The table holds calculated layer spacing, energy above the bulk and mean nearest-neighbour distance. It covers 17 sheets that contain selenium. The method is SevenNet-l3i5+D3(BJ), and the program is SevenNet.

| crystal | form | layer spacing (Å) | energy above the bulk (J/m²) | mean nearest-neighbour distance (Å) |
|---|---|---|---|---|
| GaSe | 3 layers | 7.98 | 0.32 | 2.46 |
| Mo2Se3S | 2 layers | 6.44 | 0.48 | 2.47 |
| Ga3In3Se4S2 | 2 layers | 8.16 | 0.27 | 2.48 |
| Re3Se4Cl | 2 layers | 8.03 | 0.43 | 2.49 |
| PtSnSe2S2 | 3 layers | 5.52 | 0.48 | 2.49 |
| GaInSe2 | 2 layers | 8.16 | 0.30 | 2.57 |
| In2SeS | 2 layers | 8.35 | 0.27 | 2.60 |
| ZrHfSe3S | 2 layers | 6.08 | 0.43 | 2.61 |
| In2TeSe | 2 layers | 8.74 | 0.26 | 2.76 |
| Bi2Sb2Se3S3 | 2 layers | 9.11 | 0.42 | 2.80 |
| MnBi2Te2Se2 | 2 layers | 13.31 | 0.42 | 2.90 |
| BiSbTeSe2 | 3 layers | 9.66 | 0.41 | 2.91 |
| Bi2Sb2Te3Se3 | 2 layers | 9.77 | 0.44 | 2.92 |
| Sb2Te2Se | 2 layers | 9.85 | 0.43 | 2.92 |
| BiSb3Te4Se2 | 2 layers | 9.74 | 0.46 | 2.94 |
| BiSbTe2Se | 3 layers | 9.93 | 0.42 | 3.01 |
| Bi2Te2Se | 2 layers | 9.99 | 0.41 | 3.05 |

The mean nearest-neighbour distance ranges from 2.46 Å for GaSe to 3.05 Å for Bi2Te2Se. A larger mean nearest-neighbour distance tends to go with a larger layer spacing. ZrHfSe3S and Ga3In3Se4S2 run against this tendency. The mean nearest-neighbour distance of ZrHfSe3S is larger, at 2.61 Å against 2.48 Å. Yet its layer spacing is smaller, at 6.08 Å against 8.16 Å.